## Minimum optical phonon frequency, elastic constant C44 and Debye temperature for a set of crystals that contain titanium

Listed below are the minimum optical phonon frequency, elastic constant C44 and Debye temperature of 17 crystals that contain titanium. All values were obtained from calculations with SevenNet-0+D3(BJ) in SevenNet.

| crystal | min. optical phonon at Γ (cm⁻¹) | C44 (GPa) | elastic Debye temperature (K) |
|---|---|---|---|
| TiPdGe (half-Heusler) | 178 | 16.9 | 155.60 |
| TiSiO4 (R-3m) | −181 | 20.3 | 476.41 |
| TiNiSn (half-Heusler) | 175 | 21.5 | 259.81 |
| TiSiO4 (F-43m) | −50 | 31.6 | 438.61 |
| TiNiGe (half-Heusler) | 200 | 32.2 | 310.56 |
| TiNiSi (half-Heusler) | 233 | 39.1 | 396.07 |
| LiTi2BiO6 (P4/mmm) | −263 | 48.0 | 511.58 |
| ZrHfTiGeO8 (I-4) | 123 | 50.4 | 434.57 |
| MgTiO3 (R3c) | 222 | 64.1 | 655.69 |
| NaTi2BiO6 (Fm-3m) | −242 | 71.5 | 549.65 |
| NaScTi2O6 (Fm-3m) | −322 | 73.3 | 737.94 |
| Ba2TiPbO6 (Fm-3m) | 63 | 74.7 | 434.60 |
| Ba2TiPbO6 (P4/mmm) | −307 | 77.5 | 451.77 |
| NaCeTi2O6 (Fm-3m) | −201 | 78.9 | 628.32 |
| Mg2TiSiO6 (R3) | 208 | 79.2 | 751.40 |
| Ti5SiN8 (F-43m) | 80 | 99.9 | 689.96 |
| Lu4Ti3O12 (R-3) | 26 | 106.9 | 481.26 |

Crystals with a higher elastic constant C44 mostly have a higher Debye temperature as well. An exception is found in Lu4Ti3O12 and NaScTi2O6: Lu4Ti3O12 has the higher elastic constant C44 of the two (106.9 GPa against 73.3 GPa), yet its Debye temperature is lower than that of NaScTi2O6 (481.26 K against 737.94 K). A further exception is given by Ba2TiPbO6 (Fm-3m) and LiTi2BiO6. The higher elastic constant C44 is found for Ba2TiPbO6 (Fm-3m) (74.7 GPa against 48.0 GPa), yet its Debye temperature (434.60 K) is lower than that of LiTi2BiO6 (511.58 K). Although the elastic constant C44 of NaScTi2O6 (73.3 GPa) is close to that of Ba2TiPbO6 (Fm-3m) (74.7 GPa), their Debye temperature differs clearly: 737.94 K against 434.60 K. In this set, the elastic constant C44 is highest for Lu4Ti3O12 and lowest for TiPdGe, with values of 106.9 GPa and 16.9 GPa. Frequencies given with a negative sign are imaginary. A structure for which such a frequency is found is not stable in this form.